**Band gaps for a set of crystals that contain aluminium**

For 8 crystals that contain aluminium, the band gaps below were calculated with LDA in Quantum ESPRESSO 7.5. Before these calculations, the crystal structures were relaxed with PBE. The mean atomic mass is not a calculated result. It follows from the formula.

| crystal | mean atomic mass (u) | band gap (eV) |
|---|---|---|
| AlInSbAs (Pmm2) | 84.6 | 0.000 |
| Al2GaAs3 (Imm2) | 58.1 | 0.994 |
| ZnAlInO4 (R3m) | 38.7 | 1.692 |
| AlGaS3 (Cc) | 38.6 | 1.861 |
| LaYAl2O6 (R32) | 37.8 | 4.503 |
| Al5As2P3 (R3m) | 37.8 | 1.193 |
| Sc2AlInN4 (P2/m) | 36.0 | 1.340 |
| MgAl2N2 (R-3m) | 21.3 | 0.760 |

No clear link between band gap and mean atomic mass appears in these data. Of these, LaYAl2O6 has the largest band gap (4.503 eV) and AlInSbAs the smallest band gap (0.000 eV).